Crystals that contain nitrogen: minimum direct gap and effective hole mass

For 12 crystals that contain nitrogen I computed the minimum direct gap and effective hole mass using PBE as implemented in CP2K. The values are collected below. The geometries come from an earlier relaxation with PBEsol. The mean atomic mass is determined by the formula and is not a computed result.

```
crystal,structure,minimum direct gap (eV),hole mass (mₑ),mean atomic mass (u)
YSc2InN4,I-4m2,0.7,0.41,43.7
YGaN2,P-4m2,1.8,1.36,46.7
ScGaB2N4,P-42m,2.6,1.21,24.0
Sc4Al3N7,Immm,0.8,0.42,25.6
Si2PbN4,P2_1/m,1.2,1.40,45.6
ScInN2,R3m,1.4,0.93,46.9
Si3N4,P31c,4.8,1.43,20.0
YAlGa2N4,Pm,1.9,1.71,38.9
AlGaB2N4,P3m1,3.0,1.09,21.8
Sc2AlN3,C2/m,0.9,0.40,26.5
B3P2N,Imm2,1.1,0.29,18.1
Al2Ga3InN6,P3m1,1.1,0.71,38.5
```

In this set the minimum direct gap is smallest for YSc2InN4 (0.7 eV) and largest for Si3N4 (4.8 eV). Where the minimum direct gap is larger, the effective hole mass tends to be larger too, with some exceptions. An exception I find is AlGaB2N4, whose minimum direct gap (3.0 eV) is larger than that of Si2PbN4 (1.2 eV) while its effective hole mass (1.09 mₑ) is smaller than that of Si2PbN4 (1.40 mₑ). A further exception appears when I compare B3P2N with Sc4Al3N7. B3P2N has the larger minimum direct gap of the two, 1.1 eV against 0.8 eV, yet the effective hole mass of B3P2N is smaller, with 0.29 mₑ against 0.42 mₑ for Sc4Al3N7.